# Calculated mean nearest-neighbour distance and density for crystals of space group I4/mmm

For each of 17 crystals of space group I4/mmm, the table gives the mean nearest-neighbour distance and density as calculated with LDA in GPAW 26.7.0.

```
crystal   mean nearest-neighbour distance (Å)  density (g/cm³)
Cu                                     2.4332              9.6
Nb                                     2.6833              8.9
Ca2Bi                                  3.1874              5.2
Bi2TeO2                                2.5237              9.9
BaFe2P2                                2.3869              6.1
Sr2ZnN2                                2.0737              5.0
BaCu2Se2                               2.6228              7.0
BaAl4                                  2.8155              3.6
Nb4N3                                  2.1351              8.6
Zr2TiN3                                2.1543              7.0
NbAs2                                  2.7300              8.4
Zr2HfN3                                2.2311              9.8
CaPd2P2                                2.4505              6.6
SrAg2Sn2                               2.8756              7.5
ZrNi2Si2                               2.3542              6.7
LaPd2Ge2                               2.6466              8.9
BaFe2As2                               2.4837              7.2
```

The mean nearest-neighbour distance does not follow the density in any clear way here. I split the table into the 4 crystals that contain barium and the others. The mean density is 6.0 g/cm³ in the first group and 7.9 g/cm³ in the second.

I expect the volumes from LDA to be slightly smaller than measured, and the densities therefore slightly too high.